### Calculated values of electron affinity, ionisation energy and band gap across films that contain phosphorus

The table below lists the calculated electron affinity, ionisation energy and band gap of 10 films that contain phosphorus. All values were obtained with PBE in GPAW 26.7.0. Before these calculations, the structures had been relaxed with LDA.

```
crystal               crystal structure                    film  electron affinity (eV)  ionisation energy (eV)  band gap (eV)
GaIn2AsP2(010)                     Imm2                  18.3 Å                     4.0                   4.956           0.96
GaP(10-10)                     wurtzite                   6.6 Å                     3.8                   5.279           1.46
Ga3SbP2(11-20)                     P3m1                   4.0 Å                     3.6                   5.282           1.64
Ga3As2P(10-10)                        –  10 Å, P at the surface                     3.9                   5.183           1.31
Al2Ga2In2As5P(11-20)                  –   8 Å, P at the surface                     3.9                   5.062           1.16
GaPO4(110)                       C222_1                   4.8 Å                     3.5                   8.098           4.60
Al2Ga3P5(010)                        Cm                   5.7 Å                     5.1                   5.519           0.41
Ga4BiSbP2(11-20)                      –  8 Å, Bi at the surface                     3.7                   4.575           0.83
In3AsP2(11-20)                     P3m1                   6.3 Å                     4.5                   5.009           0.51
AlInAsP(11-20)                      R3m                  10.1 Å                     4.2                   5.071           0.88
```

As a rule, though not without exceptions, a larger electron affinity goes along with a smaller band gap in this set. The trend does not hold for Ga3As2P(10-10) and Ga4BiSbP2(11-20). Although the electron affinity of Ga3As2P(10-10), 3.9 eV, is larger than that of Ga4BiSbP2(11-20), 3.7 eV, its band gap is larger, at 1.31 eV against 0.83 eV. Of the entries, 3 crystals contain aluminium, and their mean electron affinity is 4.4 eV, whereas the remaining crystals average 3.9 eV. The values of the electron affinity span from 3.5 eV, found for GaPO4(110), to 5.1 eV, found for Al2Ga3P5(010).